## Crystals of space group R3m and their calculated densities

The entries in the table are the densities of 9 crystals of space group R3m, computed with r2SCAN in the unnamed plane-wave code. The column with the mean atomic mass is taken from the formula of each crystal rather than computed.

| crystal | mean atomic mass (u) | density (g/cm³) |
|---|---|---|
| GeTe | 100.1 | 5.9 |
| MoSe2 | 84.6 | 6.4 |
| WS2 | 82.7 | 7.2 |
| CsMgBiO3 | 69.0 | 4.9 |
| MoS2 | 53.4 | 4.7 |
| InGaZnO4 | 44.8 | 6.4 |
| SnC3 | 38.7 | 5.8 |
| TiAl3 | 32.2 | 3.5 |
| CaO | 28.0 | 2.6 |

On the whole, the density is higher where the mean atomic mass is higher. GeTe and WS2 go against this trend. GeTe has the higher mean atomic mass of the two (100.1 u against 82.7 u), yet its density, 5.9 g/cm³, is lower than that of WS2, 7.2 g/cm³. Although the atoms of GeTe are heavier, it is the less dense of the two, because they take up more room: the volume per atom is 28.0 Å³ for GeTe against 19.1 Å³ for WS2. Since density is the mean atomic mass divided by the volume per atom, the larger volume more than offsets the heavier atoms.